Table of volume per atom and band gap for crystals of space group P4mm that contain oxygen

The table lists the volume per atom and band gap of 13 crystals of space group P4mm that contain oxygen, calculated with PBEsol in VASP 6.6.1.

```
crystal,volume per atom (Å³),band gap (eV)
NiSbO3,10.97,0.000
WSO6,11.97,1.343
ZrSiPb2O6,12.36,2.047
TiBiO3,12.51,0.000
Ba3HfTi2O9,13.25,1.744
MgHfO3,13.43,1.975
CaHfO3,13.59,3.630
SrHfO3,13.76,3.690
HfSnO3,13.86,1.316
ZrSnPb2O6,14.06,2.325
NbWMoO9,14.22,0.000
Re2MoTeO12,14.64,0.000
MgCdPb2O4,16.08,1.106
```

Of all the crystals listed, MgCdPb2O4 has the largest volume per atom (16.08 Å³) and NiSbO3 the smallest (10.97 Å³). The volume per atom and the band gap show no clear relation in this table.